Summary of elastic constant C12, shear modulus, longitudinal speed of sound and lattice parameter a for crystals of space group P3m1 that contain arsenic

Below are the elastic constant C12, shear modulus, longitudinal speed of sound and lattice parameter a of 14 crystals of space group P3m1 that contain arsenic. All values were calculated with r2SCAN in the unnamed code.

\begin{tabular}{lrrrr}
\hline
crystal & C12 (GPa) & shear modulus (GPa) & longitudinal speed of sound (km/s) & a (Å) \\
\hline
In6SbAs5 & 38 & 26.34 & 4.021 & 4.37 \\
Al2InBiAs2 & 37 & 25.38 & 4.086 & 4.24 \\
GaIn2As3 & 38 & 32.49 & 4.365 & 4.22 \\
GaInAs2 & 41 & 34.67 & 4.456 & 4.15 \\
Ga6Sb3As2P & 37 & 38.76 & 4.629 & 4.15 \\
Al2InSbAs2 & 36 & 33.43 & 4.792 & 4.21 \\
Ga6SbAs5 & 40 & 43.34 & 4.836 & 4.06 \\
Ga4SbAs2P & 44 & 42.98 & 4.944 & 4.04 \\
Ga2InAs2P & 40 & 40.98 & 4.945 & 4.06 \\
Al2GaSbAs2 & 37 & 39.83 & 5.203 & 4.13 \\
Al2SbAs & 41 & 36.64 & 5.302 & 4.18 \\
Ga3As2P & 44 & 50.89 & 5.424 & 3.96 \\
AlGa2AsP2 & 49 & 52.45 & 6.218 & 3.91 \\
Al2AsP & 56 & 46.81 & 6.888 & 3.94 \\
\hline
\end{tabular}

At the top of the range in shear modulus stood AlGa2AsP2 with 52.45 GPa, and at the bottom Al2InBiAs2 with 25.38 GPa. Crystals with a higher shear modulus mostly had a smaller lattice parameter a. A counterexample was In6SbAs5 compared with Al2InBiAs2. Its shear modulus of 26.34 GPa exceeded the 25.38 GPa of Al2InBiAs2, but its lattice parameter a of 4.37 Å was larger than the 4.24 Å of Al2InBiAs2.